## Crystals that contain yttrium: elastic constant C11, minimum direct gap and maximum zone-centre phonon frequency without LO shift

The table below lists the elastic constant C11, minimum direct gap and maximum zone-centre phonon frequency without LO shift of 12 crystals that contain yttrium, calculated with PBEsol in Quantum ESPRESSO. Mean atomic masses were taken from the formulas, not from the calculations.

```
crystal           C11 (GPa)  minimum direct gap (eV)  mean atomic mass (u)  max. phonon at Γ, no LO shift (cm⁻¹)
Y2ScAlO6 (R-3)       337.57                      4.4                 34.57                                   715
YVO4 (I4_1/amd)      247.14                      2.9                 33.97                                   902
YOF (R-3m)           239.65                      5.0                 41.30                                   483
LiYO2 (I4_1/amd)     237.41                      4.4                 31.96                                   503
YAsO4 (I4_1/amd)     236.81                      3.8                 37.97                                   862
YScN2 (R3m)          191.43                      2.2                 40.47                                   594
YCuO2 (P6_3/mmc)     191.35                      2.7                 46.11                                   737
YAsO3 (R3m)          148.86                      4.4                 42.36                                   724
YAgS2 (R-3m)         141.21                      2.0                 65.22                                   273
KYMgN2 (P-4m2)       101.99                      1.6                 36.06                                   509
Cs2NaYF6 (Fm-3m)      62.30                      7.1                 49.17                                   469
KYTe2 (R-3m)          59.35                      2.1                 95.80                                   184
```

There is a clear tendency in the table. Crystals whose mean atomic mass is higher usually have an elastic constant C11 that is lower. An exception is YOF: its mean atomic mass is higher than that of KYMgN2 (41.30 u against 36.06 u), yet its elastic constant C11 is higher (239.65 GPa against 101.99 GPa). Y2ScAlO6 has the highest elastic constant C11, 337.57 GPa, and KYTe2 the lowest, 59.35 GPa.